# Minimum direct gaps of crystals that contain magnesium

Listed are 19 crystals that contain magnesium together with their minimum direct gaps. The values were calculated in GPAW with RPBE. All structures used here were previously relaxed with PBEsol. Unlike the other columns, the mean atomic mass is obtained from the formula alone and not from the calculations.

| crystal | mean atomic mass (u) | minimum direct gap (eV) |
|---|---|---|
| MgZnO2 (I4_1/amd) | 30 | 3.270 |
| BaMg2F6 (P-3m1) | 33 | 6.139 |
| MgCO3 (R-3c) | 17 | 5.766 |
| MgTa2O6 (P4_2/mnm) | 54 | 3.039 |
| MgB2C2 (P-3m1) | 14 | 3.039 |
| Mg3Pb3Se2S4 (Cm) | 82 | 1.308 |
| MgTa2O6 (Cmmm) | 54 | 2.629 |
| MgCd2O3 (P3m1) | 50 | 0.410 |
| Mg3Hg3Se2S4 (Cm) | 80 | 0.798 |
| Mg3Zn3Se2S4 (Cm) | 46 | 1.784 |
| MgCl2 (rutile) | 32 | 4.723 |
| MgSnO3 (R3c) | 38 | 2.581 |
| MgSnPbBr6 (P312) | 92 | 2.070 |
| Mg5ZnBiAsP2 (Amm2) | 53 | 0.583 |
| Mg4SiGeO8 (P3m1) | 23 | 4.182 |
| Mg2TiGeO6 (R3) | 27 | 3.430 |
| Mg2ZnCdO4 (P3m1) | 36 | 1.117 |
| MgZnTe2 (P-4m2) | 86 | 1.770 |
| MgF2 (rutile) | 21 | 7.245 |

The largest minimum direct gap in the table belongs to MgF2 (7.245 eV), the smallest to MgCd2O3 (0.410 eV). In general, a larger minimum direct gap goes together with a lower mean atomic mass in this set, although the relation is not strict. An exception is MgSnPbBr6 compared with MgCd2O3: its minimum direct gap is larger, 2.070 eV against 0.410 eV, yet its mean atomic mass, 92 u, is higher than the 50 u of MgCd2O3. BaMg2F6 and MgB2C2 likewise depart from the tendency: BaMg2F6 has the larger minimum direct gap (6.139 eV against 3.039 eV), but its mean atomic mass of 33 u is higher than that of MgB2C2, which is 14 u. With almost equal minimum direct gap, namely 1.784 eV for Mg3Zn3Se2S4 and 1.770 eV for MgZnTe2, the two crystals nevertheless show a clear difference in mean atomic mass: 46 u and 86 u. Separating the 3 crystals that contain selenium from the others gives mean minimum direct gap values of 1.297 eV and 3.250 eV respectively.